### Sheets that contain gallium: band gap, effective electron mass and mean nearest-neighbour distance

The band gap, effective electron mass and mean nearest-neighbour distance given here for 10 sheets that contain gallium are computed values. They come from rev-vdW-DF2 calculations carried out with VASP.

```
crystal,form,band gap (eV),electron mass (mₑ),mean nearest-neighbour distance (Å)
GaIn3Se4,single layer,1.5,0.17,2.5948
GaInSe2,single layer,1.5,0.16,2.5797
GaIn3Se3S,single layer,1.4,0.20,2.5586
Ga2TeSe,2 layers,0.8,0.13,2.5220
Ga3InSe4,single layer,1.7,0.16,2.4977
Ga2TeS,single layer,0.9,0.19,2.4847
GaInS2,3 layers,1.0,0.21,2.4501
Ga4TeSeS2,2 layers,0.8,0.18,2.4474
Ga4Se3S,2 layers,1.5,0.16,2.4302
GaInS3,2 layers,1.8,0.23,2.3490
```

Averaged over the 3 crystals that contain tellurium, the band gap is 0.8 eV. Averaged over the rest, it is 1.5 eV. No clear trend links the effective electron mass to the band gap here.